# Crystals that contain cadmium: density and mean nearest-neighbour distance

We ran CHGNet 0.3.0+D3(BJ) calculations in the chgnet package on 13 crystals that contain cadmium, and what you see in the table are the resulting density and mean nearest-neighbour distance. Keep in mind that the mean atomic mass comes from the formula, not from the calculations.

```
crystal             structure  density (g/cm³)  mean atomic mass (u)  mean nearest-neighbour distance (Å)
Zn3Cd2Te2S3               R3m              5.1                 77.23                                 2.44
CdS2                     Pa-3              4.7                 58.84                                 2.32
CdCu2SnTe4              I-42m              6.1                108.58                                 2.62
CdS               zinc blende              4.7                 72.23                                 2.54
KCdF3        cubic perovskite              4.0                 41.70                                 2.40
RbCdF3       cubic perovskite              4.7                 50.97                                 2.42
CsCdF3       cubic perovskite              5.4                 60.46                                 2.45
ZnCd4Te5                 Imm2              5.8                115.30                                 2.75
Cd3Hg2S5                I-4m2              5.8                 89.87                                 2.55
Zn3Cd2O5                  R3m              6.0                 50.10                                 2.02
CdI2                     P3m1              5.7                122.07                                 3.00
Ce2CdHgO6                 R32              7.4                 68.92                                 2.21
ZnCd2S3                  P3m1              4.6                 64.40                                 2.43
```

Among these crystals, CdI2 has the largest mean nearest-neighbour distance, 3.00 Å, while Zn3Cd2O5 has the smallest, 2.02 Å. So mean atomic mass and mean nearest-neighbour distance tend to rise together, and a higher mean atomic mass generally means a larger mean nearest-neighbour distance. If you compare Ce2CdHgO6 with RbCdF3, it goes against the trend. Ce2CdHgO6 has the higher mean atomic mass (68.92 u against 50.97 u), and still its mean nearest-neighbour distance (2.21 Å) is smaller than that of RbCdF3 (2.42 Å).